Crystals that contain selenium compared by band gaps

The table lists the band gaps of 10 crystals that contain selenium, calculated with LDA in VASP. A relaxation with PBE+D3(BJ) provides the crystal structures used here. The formula alone fixes the mean atomic mass, so it is not a calculated result.

```
crystal	structure	band gap (eV)	mean atomic mass (u)
Se2S7	P1	1.318	42.48
Al4Te2SeS	P3m1	0.857	59.27
Sn4Se3S5	Cm	0.749	72.67
MoTeSe	P3m1	0.379	100.84
Ga3In3Te2Se4	Cm	0.204	93.73
VMo2Se3S3	P3m1	0.000	63.99
ReSnSe2S2	P3m1	0.000	87.83
AlTlTeSe	R3m	0.000	109.48
Hf3TiSe8	C2/m	0.000	101.26
TaSe2	P6_3/mmc	0.000	112.96
```

The 5 crystals that contain sulfur have a mean band gap of 0.585 eV, the others one of 0.117 eV. Crystals with a higher mean atomic mass mostly have a smaller band gap. Compare MoTeSe with VMo2Se3S3: MoTeSe has the higher mean atomic mass (100.84 u versus 63.99 u) but the larger band gap (0.379 eV versus 0.000 eV).